### Computed values of transverse speed of sound and maximum atomic spin moment for crystals of space group P4/mmm

The following values of transverse speed of sound and maximum atomic spin moment were computed for 10 crystals of space group P4/mmm. All calculations were performed with PBEsol in the unnamed code.

| crystal | transverse speed of sound (km/s) | max. spin moment of an atom (μB) |
|---|---|---|
| Gd4BiSbN4 | 1.5 | 6.7 |
| Mn4Co3Pd | 3.4 | 3.4 |
| Mn4Co3Ni | 3.5 | 3.1 |
| ZnFe2Co4Si | 3.5 | 2.8 |
| Ba2TiFeO6 | 4.1 | 2.6 |
| CaFeO2 | 4.3 | 2.3 |
| Ca2Cr2O5 | 3.6 | 2.2 |
| TiCrCN | 5.5 | 1.1 |
| MnCo | 4.4 | 0.8 |
| ZrVN2 | 4.8 | 0.6 |

On the whole, a higher transverse speed of sound is accompanied by a smaller maximum atomic spin moment, though some exceptions occur. The trend does not hold for Ba2TiFeO6 and Ca2Cr2O5: although Ba2TiFeO6 has the higher transverse speed of sound of the two (4.1 km/s against 3.6 km/s), its maximum atomic spin moment of 2.6 μB is larger than the 2.2 μB of Ca2Cr2O5. The highest transverse speed of sound in the table is found for TiCrCN, at 5.5 km/s, and the lowest transverse speed of sound for Gd4BiSbN4, at 1.5 km/s.